Computed distance to the site's neighbours and substitution energy, arsenic-doped crystals

Calculated distance to the site's neighbours and substitution energy for 9 arsenic-doped crystals are tabulated here. Method: r2SCAN, program: VASP.

```
crystal     crystal structure                      defect  mean distance to neighbours (Å)  substitution energy (eV)
Hg3S2Cl2                I2_13  As-doped, cell of 28 atoms                            2.511                       1.4
Cu2S                     Cmcm  As-doped, cell of 24 atoms                            2.319                       1.2
ZnCd2HgTe4               P3m1  As-doped, cell of 32 atoms                            2.539                       1.0
Ge                    diamond  As-doped, cell of 32 atoms                            2.513                       0.7
Si3Sn                   P-4m2  As-doped, cell of 32 atoms                            2.447                       0.2
SrSi2                  P4_132  As-doped, cell of 24 atoms                            2.522                      -0.2
Sr3LaSi8                  R32  As-doped, cell of 24 atoms                            2.566                      -0.3
SrPd2Ge2               I4/mmm  As-doped, cell of 25 atoms                            2.595                      -0.4
Hf2Ge                  I4/mcm  As-doped, cell of 24 atoms                            2.788                      -0.6
```

As-doped Hf2Ge has the largest distance to the site's neighbours (2.788 Å), As-doped Cu2S the smallest (2.319 Å). The distance to the site's neighbours tends to fall as the substitution energy rises, with some exceptions. As-doped ZnCd2HgTe4 and As-doped Si3Sn run against this: As-doped ZnCd2HgTe4 has the higher substitution energy (1.0 eV against 0.2 eV), yet its distance to the site's neighbours is larger, 2.539 Å against 2.447 Å. Crystals that contain germanium, 3 in all, show a mean distance to the site's neighbours of 2.632 Å. For the others the mean is 2.484 Å.